### Calculated values of band gap and volume per atom for crystals that contain silicon

Using Quantum ESPRESSO with PBEsol, I obtained the band gap and volume per atom of 11 crystals that contain silicon, listed in the table below.

| crystal | band gap (eV) | volume per atom (Å³) |
|---|---|---|
| LaSi2 (I4/mmm) | 0.0 | 24.5 |
| Si4Ge (I-4m2) | 0.4 | 20.5 |
| LiAg2Si (Heusler) | 0.0 | 14.7 |
| Pd2Si (P-62m) | 0.0 | 13.9 |
| SrSiN2 (P2_1/c) | 3.0 | 13.6 |
| Ti2MoSi6 (C222) | 0.0 | 13.6 |
| ZrSi2C3 (P6_3mc) | 0.6 | 12.1 |
| Mn2CoSi (F-43m) | 0.0 | 10.7 |
| Ca2SiO4 (I4/mmm) | 4.3 | 10.5 |
| Al2SiGeO7 (Cm) | 3.7 | 10.5 |
| HfSiO4 (P-42_1m) | 3.1 | 10.1 |

As a rule, though with some exceptions, I find a smaller volume per atom for crystals whose band gap is larger. For Si4Ge and Ti2MoSi6, the trend is reversed: Si4Ge has the larger band gap of the two (0.4 eV and 0.0 eV), but the volume per atom of Si4Ge (20.5 Å³) is larger than that of Ti2MoSi6 (13.6 Å³). Of the crystals in the table, 3 contain oxygen. Their mean band gap is 3.7 eV, while that of the others is 0.5 eV.

I note that PBEsol usually gives band gaps smaller than those measured.